# Calculated minimum direct gap, volume per atom and density of crystals that contain carbon

Calculations with optB88-vdW, run in VASP 6.6.1, supplied the minimum direct gap, volume per atom and density of the 9 crystals that contain carbon collected in the table below. The mean atomic mass does not come from the calculations at all but simply from the composition in the formula.

| crystal | structure | mean atomic mass (u) | minimum direct gap (eV) | volume per atom (Å³) | density (g/cm³) |
|---|---|---|---|---|---|
| Se2C | Cmce | 56.7 | 1.917 | 28.44 | 3.3 |
| Ga4SeC2S | I-4 | 51.7 | 1.474 | 16.83 | 5.1 |
| CO2 | Pbcn | 14.7 | 6.490 | 13.81 | 1.8 |
| ZrSiC2 | P6_3mc | 35.8 | 0.906 | 13.45 | 4.4 |
| GeC | zinc blende | 42.3 | 2.921 | 12.49 | 5.6 |
| GeC | P3m1 | 42.3 | 2.842 | 12.48 | 5.6 |
| GeSiC2 | R3m | 31.2 | 2.143 | 11.95 | 4.3 |
| SiC | P6_3mc | 20.0 | 3.488 | 10.50 | 3.2 |
| SiC5 | P3m1 | 14.7 | 3.398 | 7.33 | 3.3 |

- Of all the crystals listed, CO2 has the largest minimum direct gap, namely 6.490 eV, and ZrSiC2 the smallest, namely 0.906 eV.
- As a rule, crystals with a larger minimum direct gap here have a lower mean atomic mass, though the pattern is not without exceptions.
- The trend does not always hold. Se2C has a larger minimum direct gap than ZrSiC2 (1.917 eV against 0.906 eV), yet its mean atomic mass is higher: 56.7 u compared with 35.8 u.